# Volume per atom, formation energy, minimum direct gap and density in crystals that contain lanthanum

The table lists the volume per atom, formation energy, minimum direct gap and density of 14 crystals that contain lanthanum, calculated with PBE in VASP 6.6.1.

```
crystal            structure  volume per atom (Å³)  formation energy (eV/atom)  minimum direct gap (eV)  density (g/cm³)
La2ZnP2Te              P-6m2                 33.65                      −1.048                     1.59              4.4
NaLaZrTiO6              P2/m                 12.87                      −3.093                     2.35              5.1
LaMgScO4                I4mm                 12.58                      −2.978                     2.93              5.1
NaLaZr2O6              Fm-3m                 14.21                      −3.083                     2.54              5.1
LaLuS3                P2_1/m                 24.75                      −2.032                     1.89              5.5
LaTi2CuO6             P4/mmm                 11.81                      −2.659                     1.34              5.5
LaNb2AlO8                 C2                 11.93                      −2.855                     2.56              5.6
CaLaGaO4                I4mm                 13.11                      −2.725                     3.66              5.7
LaScO3      cubic perovskite                 13.54                      −3.343                     2.82              5.7
LaYAl2O6                Imm2                 10.81                      −3.302                     4.18              5.8
NaLaSn2O6             P4/mmm                 13.65                      −2.074                     1.89              6.0
La2YAl3O9              P-3m1                 10.80                      −3.271                     3.49              6.1
La2TeO2               I4/mmm                 22.57                      −3.035                     2.17              6.4
LaAuTe2                 R-3m                 30.96                      −0.785                     1.19              7.9
```

For most crystals, the larger the minimum direct gap, the lower the formation energy. CaLaGaO4 and NaLaZrTiO6 go against this. CaLaGaO4 has the larger minimum direct gap (3.66 eV against 2.35 eV), yet its formation energy, −2.725 eV/atom, is higher than that of NaLaZrTiO6, −3.093 eV/atom. The highest formation energy belongs to LaAuTe2 with −0.785 eV/atom, the lowest formation energy to LaScO3 with −3.343 eV/atom.